Using GPAW, I obtained the maximum atomic spin moment and maximum gap near the Fermi level of 9 point defects in crystals that contain oxygen at the PBE+D3 level. These calculated values are listed in the table. I took the crystal structures from earlier relaxations performed with PBEsol.

```
crystal,crystal structure,defect,max. spin moment of an atom (μB),max. gap near the Fermi level (eV)
ZnO,wurtzite,5.56% N,0.13,0.6
SnSiO4,P-42_1m,12.5% N,0.26,1.7
SiGeO4,P-42_1m,12.5% N,0.29,2.2
Si3SnO8,C2,"In-doped, cell of 24 atoms",0.10,3.2
GeO2,P4_12_12,"Al-doped, cell of 24 atoms",0.12,3.5
Na4SiO4,P-1,"Na vacancy (site 1 of 4), cell of 35 atoms",0.08,3.5
ZnCO3,R-3c,"Zn vacancy, cell of 39 atoms",0.07,3.9
Si3GeO8,P-4,"B-doped, cell of 24 atoms",0.27,4.7
SiO2,P4_12_12,12.5% B,0.14,5.5
```

The maximum atomic spin moment ranges from 0.07 μB for the Zn vacancy in ZnCO3 to 0.29 μB for SiGeO4 with 12.5% N. Knowing the maximum atomic spin moment of a crystal here gives no clear indication of its maximum gap near the Fermi level. The mean maximum atomic spin moment is 0.23 μB among the 3 crystals that contain germanium and 0.13 μB among those that do not.